For 10 films that contain nitrogen, the electron affinity, minimum direct gap and ionisation energy were obtained from HSE06 calculations carried out in VASP, and the results are compiled below. The crystal structures were not relaxed in these calculations but taken from a prior relaxation with PBE.

```
crystal           crystal structure                     film  electron affinity (eV)  minimum direct gap (eV)  ionisation energy (eV)
ZnGeN2(11-20)                   R3m                    8.1 Å                    4.91                    1.292                   6.174
LaYSc2In2N6(110)                  –  10 Å, La at the surface                    2.15                    1.313                   3.432
SrMg2N2(11-20)                P-3m1                    7.3 Å                    2.40                    1.491                   3.892
Y2ScAlN4(11-20)                 R3m                    8.2 Å                    2.00                    1.595                   3.567
ScAlN2(11-20)                  R-3m                    7.6 Å                    2.73                    1.614                   4.349
AlGaPN(11-20)                  P3m1                    7.0 Å                    3.41                    2.289                   5.699
YAl3N4(11-20)                  P3m1                    8.2 Å                    2.06                    3.155                   5.204
AlB3N4(11-20)                  P3m1                    6.8 Å                    2.75                    3.434                   6.161
AlAuC2N4(010)                  C2/m                    7.9 Å                    2.78                    3.546                   6.330
Al3PN2(110)                  Cmc2_1                   15.1 Å                    2.92                    3.601                   6.251
```

- With 4.91 eV, the electron affinity of ZnGeN2(11-20) is the largest in the set. The smallest electron affinity, 2.00 eV, is calculated for Y2ScAlN4(11-20).
- Crystals with a larger electron affinity tend to show a higher ionisation energy as well.
- An exception is provided by ZnGeN2(11-20) and AlAuC2N4(010): ZnGeN2(11-20) has the larger electron affinity (4.91 eV against 2.78 eV), yet its ionisation energy is lower (6.174 eV against 6.330 eV).
- The 3 crystals that contain yttrium show a mean electron affinity of 2.07 eV, compared with 3.13 eV for the remaining ones.
- A close match in electron affinity between ScAlN2(11-20) (2.73 eV) and AlAuC2N4(010) (2.78 eV) is not reflected in the ionisation energy, which amounts to 4.349 eV and 6.330 eV, respectively.